Elastic constant C13, elastic constant C12 and volume per atom in crystals of three elements

The elastic constant C13, elastic constant C12 and volume per atom shown here were calculated for 15 crystals of three elements with MACE at the MACE-MPA-0 level.

| crystal | C13 (GPa) | C12 (GPa) | volume per atom (Å³) |
|---|---|---|---|
| ZnPb2S3 (I4/mmm) | 3.1 | 27.1 | 26.31 |
| AlCu5Au2 (I4/mmm) | 127.7 | 47.4 | 13.82 |
| In2PN (P3m1) | 53.8 | 62.2 | 20.61 |
| SrZnO2 (P4/mmm) | 63.3 | 72.7 | 14.23 |
| Cu3Ag3Sn2 (R3m) | 67.9 | 102.3 | 17.10 |
| Au3Pd3Sn2 (P-6m2) | 101.2 | 104.3 | 18.00 |
| LuGaO3 (R3) | 63.7 | 114.5 | 12.15 |
| ThB2C (R-3m) | 121.9 | 118.8 | 12.53 |
| ZrSiC2 (P6_3mc) | 113.4 | 119.8 | 13.51 |
| InCoCu (P6_3/mmc) | 56.3 | 136.4 | 14.56 |
| Ni6PtSn (P4/mmm) | 152.0 | 146.8 | 12.56 |
| CoPdSi4 (I4_1/amd) | 137.8 | 163.3 | 14.42 |
| TaAl2Ni (I-4m2) | 115.7 | 182.2 | 14.76 |
| Ta3NbN4 (P3m1) | 211.8 | 194.1 | 12.70 |
| Nb3CN2 (P-6m2) | 211.1 | 251.3 | 11.19 |

For most crystals, the higher the elastic constant C12, the higher the elastic constant C13. Compare InCoCu and AlCu5Au2. With 136.4 GPa, the elastic constant C12 of InCoCu is higher than the 47.4 GPa of AlCu5Au2, yet its elastic constant C13, 56.3 GPa, is lower than 127.7 GPa. Splitting the table by whether the crystals contain nitrogen gives a mean elastic constant C12 of 169.2 GPa for those 3 and 111.3 GPa for the others. Nb3CN2 has the highest elastic constant C12 in the table (251.3 GPa), and ZnPb2S3 has the lowest elastic constant C12 (27.1 GPa).